## Table of minimum direct gaps for crystals that contain aluminium

For 9 crystals that contain aluminium, the minimum direct gaps were calculated with r2SCAN in GPAW. The results are listed in the table below. The crystal structures were relaxed beforehand with PBE. The mean atomic mass is obtained from the formula alone and is not an outcome of the calculations.

```
crystal    structure  mean atomic mass (u)  minimum direct gap (eV)
Al3GaO6           Cm                 24.67                    4.474
Sc2AlInO6         R3                 32.77                    4.286
AlB3N4         P-43m                 14.43                    4.163
LaYAl2O6      P4/mmm                 37.78                    4.036
Al3InN4        P-43m                 31.47                    2.918
Al2InAs3      Cmc2_1                 65.59                    1.523
AlGaBAs3      C222_1                 55.38                    1.475
AlInCu2O4       P2/m                 41.61                    1.338
Al3BiSb2       I-4m2                 88.91                    1.145
```

- The minimum direct gap ranges from 1.145 eV for Al3BiSb2 to 4.474 eV for Al3GaO6.
- As a rule, a higher mean atomic mass goes with a smaller minimum direct gap, though not in every case.
- Compare Al2InAs3 (mean atomic mass 65.59 u, minimum direct gap 1.523 eV) with AlInCu2O4 (mean atomic mass 41.61 u, minimum direct gap 1.338 eV). The mean atomic mass is higher for Al2InAs3, but the minimum direct gap is larger, contrary to the tendency.
- The mean minimum direct gap is 3.534 eV for the 4 crystals that contain oxygen and 2.245 eV for all others.